### Crystals of space group P3m1: minimum optical phonon frequency and lattice parameter a

Listed here are 19 crystals of space group P3m1 together with their minimum optical phonon frequency and lattice parameter a, each calculated with r2SCAN+rVV10 in the unnamed code.

```
crystal      min. optical phonon at Γ (cm⁻¹)   a (Å)
Bi5AsTe3Se3                               16  4.2511
SnSbBr                                   -28  4.2882
MgCdS2                                    62  4.0771
TiAsCl                                   132  3.5074
YGaInN3                                   78  3.2778
SnBiBr                                    49  3.7067
Ti2TeSe2S                                 28  3.5579
Al4TeSe2S                                 21  3.7875
CdZnS2                                    52  3.9435
ZnGe2SnO5                                 16  3.1598
SiPbN2                                   127  3.1103
V2TeSe2S                                  16  3.4321
AlGaPN                                   117  3.5033
Sn3TeSeS                                  33  4.2595
Ge2TeSe2S                                 24  3.5760
Ga3InTeSe3                                18  3.8986
PtSnSeS3                                  24  3.6349
Mo4Te3Se4S                                16  3.3742
W4Te3Se3S2                                15  3.3481
```

Of the crystals in the table, TiAsCl has the highest minimum optical phonon frequency (132 cm⁻¹) and SnSbBr the lowest (-28 cm⁻¹). For these crystals, knowing the lattice parameter a gives little indication of the minimum optical phonon frequency. Of the crystals in the table, 3 contain nitrogen. Their mean minimum optical phonon frequency is 107 cm⁻¹, while that of the other crystals is 31 cm⁻¹. In the table of phonon frequencies, a negative entry stands for an imaginary frequency, and any such entry means the structure is not stable as given.